**Surface energy and electron affinity across a set of films with (100) faces**

The table lists surface energy and electron affinity for 8 films with (100) faces. All values were calculated with r2SCAN+D3(BJ) in the unnamed code.

| crystal | crystal structure | film | surface energy (J/m²) | electron affinity (eV) |
|---|---|---|---|---|
| ZrHfO4(100) | Pmmn | 7.2 Å | 1.457 | 2.05 |
| BaCdPF(100) | P4/nmm | 6.6 Å | 0.909 | 2.73 |
| SiC(100) | C2/m | 10.0 Å | 1.574 | 3.36 |
| ZnP2(100) | Pna2_1 | 4.6 Å | 0.775 | 3.39 |
| Zn2GeSnAs4(100) | I-4 | 8.6 Å | 1.052 | 4.81 |
| SiGeSnN4(100) | P2_1/m | 14.2 Å | 2.255 | 4.98 |
| Ag2HgGeSe4(100) | I-42m | 8.8 Å | 0.593 | 5.16 |
| SnO2(100) | rutile | 9.7 Å | 1.658 | 6.19 |

The electron affinity does not follow the surface energy in any clear way here. The mean electron affinity is 5.33 eV for the 3 crystals that contain tin and 3.34 eV for all others. The electron affinity ranges from 2.05 eV for ZrHfO4(100) to 6.19 eV for SnO2(100).